Calculated outward shift of the neighbours, maximum shift of a host atom and defect formation energy for nitrogen vacancies

This table holds outward shift of the neighbours, maximum shift of a host atom and defect formation energy for 8 nitrogen vacancies. The values come from PET-MAD-S 1.6+D3(BJ) calculations in UPET.

| crystal | crystal structure | defect | mean outward shift of neighbours (Å) | max. shift of a host atom (Å) | defect formation energy (eV) |
|---|---|---|---|---|---|
| YSc4N5 | Immm | N vacancy (site 1 of 3), cell of 29 atoms | 0.10 | 0.1 | 4.545 |
| Sc3Al4GaN8 | R-3m | N vacancy (next to 3 Al, 1 Ga and 2 Sc), cell of 31 atoms | 0.00 | 0.2 | 3.888 |
| Hf3N4 | I-43d | N vacancy, cell of 27 atoms | −0.01 | 0.1 | 3.839 |
| TaNb5N6 | Pmm2 | N vacancy (site 2 of 4), cell of 23 atoms | 0.00 | 0.0 | 3.682 |
| Si3Ge3N8 | P-6 | N vacancy (next to 2 Ge and 1 Si), cell of 27 atoms | −0.05 | 0.1 | 3.501 |
| AlIn2N3 | P3m1 | N vacancy (site 2 of 6), cell of 47 atoms | 0.05 | 0.4 | 3.264 |
| ScAlInN3 | P3m1 | N vacancy (next to 3 In and 3 Sc), −1.5% biaxial strain in the (0001) plane, cell of 23 atoms | −0.02 | 0.1 | 2.841 |
| Ge3N4 | P31c | N vacancy (site 2 of 4), cell of 27 atoms | −0.08 | 0.2 | 2.567 |

As a rule, a larger outward shift of the neighbours goes with a higher defect formation energy in this table. The N vacancy in AlIn2N3 runs against this: its outward shift of the neighbours is larger than that of the N vacancy in Hf3N4 (0.05 Å against −0.01 Å), but its defect formation energy is lower (3.264 eV against 3.839 eV). The highest defect formation energy belongs to the N vacancy in YSc4N5, the lowest to the N vacancy in Ge3N4.

Each defect is neutral, and its energy assumes that atoms are exchanged with the pure elements.